# Table of defect formation energy and maximum shift of a host atom for point defects in crystals that contain antimony

Each row is one of 13 point defects in crystals that contain antimony. The columns give the defect formation energy and maximum shift of a host atom. These are calculated values (rev-vdW-DF2, Quantum ESPRESSO).

| crystal | crystal structure | defect | defect formation energy (eV) | max. shift of a host atom (Å) |
|---|---|---|---|---|
| GaGe2SbTe5 | P3m1 | Ge-on-Ga antisite, cell of 36 atoms | 0.2 | 0.05 |
| GeBi3SbTe7 | P3m1 | Sb-on-Bi antisite (site 3 of 3), cell of 36 atoms | 0.3 | 0.07 |
| GeBi2Sb2Te7 | P-3m1 | Bi-on-Sb antisite, cell of 36 atoms | -0.3 | 0.07 |
| GeBiSb3Te7 | P3m1 | Sb-on-Te antisite (site 7 of 7), cell of 36 atoms | 0.6 | 0.11 |
| GeBiSbSe4 | R3m | Se vacancy (next to 3 Sb), cell of 27 atoms | 1.6 | 0.13 |
| Ge2Sb2Te5 | P-3m1 | Te vacancy (next to 6 Ge), cell of 35 atoms | 2.2 | 0.17 |
| ScGe2SbTe5 | P3m1 | Sb-on-Sc antisite, cell of 36 atoms | 2.8 | 0.21 |
| Ge2SbAsTe5 | P3m1 | Te vacancy (next to 3 Ge and 3 Sb), cell of 35 atoms | 1.8 | 0.21 |
| BiSb3Te3Se3 | R3m | Sb vacancy (site 3 of 3), cell of 29 atoms | 2.2 | 0.22 |
| YGe2SbTe5 | P3m1 | Te vacancy (next to 3 Ge and 3 Sb), cell of 35 atoms | 2.2 | 0.31 |
| GeBiSbTe4 | R3m | Te-on-Ge antisite, cell of 28 atoms | 1.0 | 0.36 |
| GeSb2S4 | R3m | Sb vacancy (site 2 of 2), cell of 27 atoms | 0.9 | 0.39 |
| GeSb2Te2Se2 | R3m | F interstitial, cell of 29 atoms | -2.1 | 0.49 |

Maximum shift of a host atom and defect formation energy seem unrelated in this set of crystals. Neither follows the other in a clear way. Of all crystals in the table, the F interstitial in GeSb2Te2Se2 has the largest maximum shift of a host atom (0.49 Å). The Ge-on-Ga antisite in GaGe2SbTe5 has the smallest maximum shift of a host atom (0.05 Å).

Defect energies here refer to the pure elements as the source and sink of atoms. The defects are neutral.